Table of minimum optical phonon frequency, Debye temperature and minimum direct gap for crystals of three elements

The following data cover 9 crystals of three elements. For each, the table gives the minimum optical phonon frequency, Debye temperature and minimum direct gap, calculated with PBE in VASP.

```
crystal  structure  min. optical phonon at Γ (cm⁻¹)  elastic Debye temperature (K)  minimum direct gap (eV)
GeS2O6      P2_1/c                            96.13                          422.4                     3.04
ZrSiO4        Cmmm                           144.36                          758.4                     1.40
GaBAs2       P-4m2                           110.57                          438.4                     0.63
SnSiO4        Pnc2                           135.48                          417.4                     2.20
GaIn5P6       P31m                            55.64                          306.0                     0.59
NbAlFe2    Heusler                           228.42                          583.6                     0.27
LiAgCl2     P4/mmm                           −94.37                          208.7                     3.51
MgZnSe2     Pmc2_1                            49.15                          250.7                     1.79
MgGeO3         R32                           201.35                          687.9                     2.83
```

Broadly, the minimum optical phonon frequency follows the Debye temperature: a higher Debye temperature mostly goes with a higher minimum optical phonon frequency. Compare ZrSiO4 with NbAlFe2: the Debye temperature of ZrSiO4 is higher (758.4 K against 583.6 K), while its minimum optical phonon frequency is lower (144.36 cm⁻¹ against 228.42 cm⁻¹). This runs against the tendency. The 4 crystals that contain oxygen have a mean Debye temperature of 571.5 K. For the others the mean is 357.5 K. Where the table below lists a negative phonon frequency, read it as an imaginary frequency. The structure in that row is therefore not stable in this form.